Below are density and mean nearest-neighbour distance of 9 crystals of two elements. We calculated them with SIESTA at the AM05 level. Note on the mass column: these values come from the formulas, not from the calculations.

```
crystal    structure  density (g/cm³)  mean nearest-neighbour distance (Å)  mean atomic mass (u)
Si2Ge           Fddd            4.523                                 2.61                 42.93
SiSn            Fmmm            4.236                                 2.53                 73.40
Hf4Ta3          Imm2           15.088                                 2.86                179.54
Si7Ge          P-43m            2.700                                 2.37                 33.65
AgBi2           R-3m           11.057                                 3.05                175.28
W3Mo          P4/mmm           17.174                                 2.73                161.87
NaF        rock salt            2.717                                 2.34                 20.99
NaCd       CsCl type            4.506                                 3.19                 67.70
GaN      zinc blende            6.021                                 1.96                 41.87
```

Crystals with a higher mean atomic mass mostly have a higher density as well. The tendency does not hold for SiSn compared with GaN. SiSn has the higher mean atomic mass, 73.40 u against 41.87 u. Its density of 4.236 g/cm³ is still lower than the 6.021 g/cm³ of GaN. SiSn is less dense than GaN despite its heavier atoms. This comes down to volume per atom. It is 28.774 Å³ for SiSn and 11.546 Å³ for GaN. Mass over volume per atom gives density, so nothing else is needed to explain it. The highest density in the table belongs to W3Mo, at 17.174 g/cm³. The lowest belongs to Si7Ge, at 2.700 g/cm³.